# Band gap and lattice parameter a in crystals of space group P-31m that contain oxygen

What follows is a table of 16 crystals of space group P-31m that contain oxygen. For each, the band gap and lattice parameter a come from calculations with r2SCAN, carried out in VASP.

\begin{tabular}{lrr}
\hline
crystal & band gap (eV) & a (Å) \\
\hline
SrRu2O6 & 0.00 & 5.266 \\
Mn6O & 0.00 & 4.536 \\
Ag5Pb2O6 & 0.00 & 5.958 \\
SrPt2O6 & 0.00 & 5.271 \\
BaMo2O6 & 0.00 & 5.359 \\
CaW2O6 & 0.00 & 5.105 \\
PdAs2O6 & 0.00 & 4.854 \\
HgSb2O6 & 1.12 & 5.298 \\
HgAs2O6 & 1.44 & 4.877 \\
LiScPb2O6 & 1.87 & 5.422 \\
Nb2PbO6 & 2.47 & 5.331 \\
CaSb2O6 & 3.59 & 5.259 \\
SrSb2O6 & 3.66 & 5.292 \\
BaSb2O6 & 3.73 & 5.322 \\
GaSiO3 & 4.53 & 4.663 \\
CaTa2O6 & 4.70 & 5.287 \\
\hline
\end{tabular}

The band gap does not appear to follow the lattice parameter a in any clear way for this set of crystals. On average, the lattice parameter a is 5.570 Å for the 3 crystals that contain lead and 5.107 Å for the remaining ones. SrRu2O6 and CaTa2O6 are a near match in lattice parameter a (5.266 Å and 5.287 Å) but not in band gap, which is 0.00 eV for SrRu2O6 and 4.70 eV for CaTa2O6.